A computational survey of work function and density of states near the Fermi level in films that contain nickel

Calculated values of the work function and density of states near the Fermi level are presented for 11 films that contain nickel. The calculations were carried out with the unnamed code at the r2SCAN level. Prior to these calculations, all structures were relaxed using LDA.

| crystal | crystal structure | film | work function (eV) | DOS within 0.2 eV of the Fermi level (states/eV per atom) |
|---|---|---|---|---|
| NiSiAs(110) | half-Heusler | 9.9 Å | 4.798 | 0.43 |
| NiAuSn8(010) | C222 | 17.1 Å | 4.164 | 0.40 |
| NiCu3(11-20) | R-3m | 6.2 Å | 4.439 | 0.55 |
| TiCoNiSi6(100) | I4mm | 7.2 Å | 4.759 | 0.35 |
| NiPdGe2(010) | Pmc2_1 | 11.9 Å | 4.280 | 0.42 |
| CoNi2O3(001) | Immm | 8.9 Å | 4.735 | 0.72 |
| NiPdSi2(010) | P2_1/m | 10.1 Å | 4.849 | 0.34 |
| NiGe(100) | Pnma | 7.9 Å | 4.753 | 0.53 |
| Ni3Sn2Sb2(001) | C2/m | 15.1 Å | 4.235 | 0.41 |
| Co2NiPt3(11-20) | – | 8 Å, Ni at the surface | 4.763 | 0.91 |
| Co2Ni2Pd(110) | I4mm | 5.3 Å | 4.783 | 0.93 |

Values of the density of states near the Fermi level range from 0.34 states/eV per atom for NiPdSi2(010) to 0.93 states/eV per atom for Co2Ni2Pd(110). Comparison of the density of states near the Fermi level with the work function reveals no consistent trend across these crystals. The 4 crystals that contain cobalt have a mean density of states near the Fermi level of 0.73 states/eV per atom, compared with 0.44 states/eV per atom for the remainder.